### Volume per atom and minimum optical phonon frequency of crystals of space group I4/mmm

9 crystals of space group I4/mmm. Columns: volume per atom and minimum optical phonon frequency. Values calculated with PET-MAD-S 1.6, run in UPET.

| crystal | volume per atom (Å³) | min. optical phonon at Γ (cm⁻¹) |
|---|---|---|
| TiV2N3 | 8.977 | -80 |
| Nb2V3C5 | 10.056 | 95 |
| ZnSn2H6 | 10.914 | -508 |
| Li2AgF3 | 11.745 | -200 |
| YNi2P2 | 13.970 | 141 |
| TaAl3 | 15.616 | 179 |
| Zn2SnS3 | 18.992 | -118 |
| Sn5Te3S2 | 29.602 | -120 |
| Cs2GeSnBr2Cl4 | 33.454 | -107 |

Range of minimum optical phonon frequency: from -508 cm⁻¹ for ZnSn2H6 to 179 cm⁻¹ for TaAl3. The table gives no clear link between minimum optical phonon frequency and volume per atom. Phonon table: frequencies listed as negative are imaginary. Any imaginary frequency means the structure is unstable in this form.